The table below holds the density, formation energy and volume per atom of 11 crystals of space group Cmmm that contain oxygen, obtained from LDA calculations performed in SIESTA.

```
crystal    density (g/cm³)  formation energy (eV/atom)  volume per atom (Å³)
BiVO4                7.115                     -1.9857                  12.6
GeSnS2O2             5.170                     -0.9497                  15.4
Nb3WO8               7.233                     -2.8212                  11.3
VBO4                 4.426                     -2.2499                   7.9
MgZn4CdO6            6.923                     -1.9524                   9.9
TaWO4               10.749                     -2.7566                  11.0
HfSnO4               8.219                     -2.9378                  12.2
HfSiO4               7.574                     -3.4002                   9.9
HfGeO4               8.066                     -2.8991                  10.8
ReW2O9               7.274                     -2.3779                  13.3
VFeO4                5.326                     -2.3042                   8.9
```

Crystals with a higher density tend to have a lower formation energy. The trend does not hold for TaWO4 and HfSiO4. Although the density of TaWO4 is higher (10.749 g/cm³ versus 7.574 g/cm³), its formation energy, -2.7566 eV/atom, is higher than that of HfSiO4, -3.4002 eV/atom. Averaged over the 3 crystals that contain vanadium, the density is 5.622 g/cm³. The remaining crystals average 7.651 g/cm³.